The following values of Poisson's ratio, bulk modulus and linear thermal expansion coefficient at 300 K for 13 crystals that contain titanium are calculated, not measured. The calculations used PET-OMAD-S as implemented in UPET.

| crystal | Poisson's ratio | bulk modulus (GPa) | linear thermal expansion at 300 K (×10⁻⁶/K) |
|---|---|---|---|
| TiGaCu2 (Heusler) | 0.39 | 132 | 16.4 |
| TiInCu2 (Heusler) | 0.34 | 125 | 15.1 |
| TiNiSb (half-Heusler) | 0.34 | 127 | 12.4 |
| TiNbRu6 (P4/mmm) | 0.32 | 264 | 9.6 |
| TiAu (P4/nmm) | 0.30 | 150 | 10.2 |
| ZrTi2Os3 (P-3m1) | 0.30 | 223 | 6.6 |
| TiAlRu2 (Heusler) | 0.29 | 203 | 7.9 |
| TiPtSi (Pnma) | 0.29 | 187 | 8.7 |
| Mg2TiSiO6 (R3) | 0.27 | 181 | 7.3 |
| Hf3TiNi4Sn4 (P-43m) | 0.26 | 122 | 9.0 |
| TiIr3 (Cu3Au type) | 0.24 | 295 | 7.8 |
| HfTi2N3 (I4/mmm) | 0.24 | 249 | 6.7 |
| Ba2TiSnO6 (Fm-3m) | 0.24 | 158 | 9.7 |

The linear thermal expansion coefficient at 300 K and the bulk modulus tend to move in opposite directions across the table. Compare TiNbRu6 and Mg2TiSiO6: the bulk modulus is higher for TiNbRu6 (264 GPa as opposed to 181 GPa), yet the linear thermal expansion coefficient at 300 K of TiNbRu6 is larger, at 9.6 ×10⁻⁶/K against 7.3 ×10⁻⁶/K. In terms of linear thermal expansion coefficient at 300 K, TiGaCu2 comes top with 16.4 ×10⁻⁶/K and ZrTi2Os3 bottom with 6.6 ×10⁻⁶/K.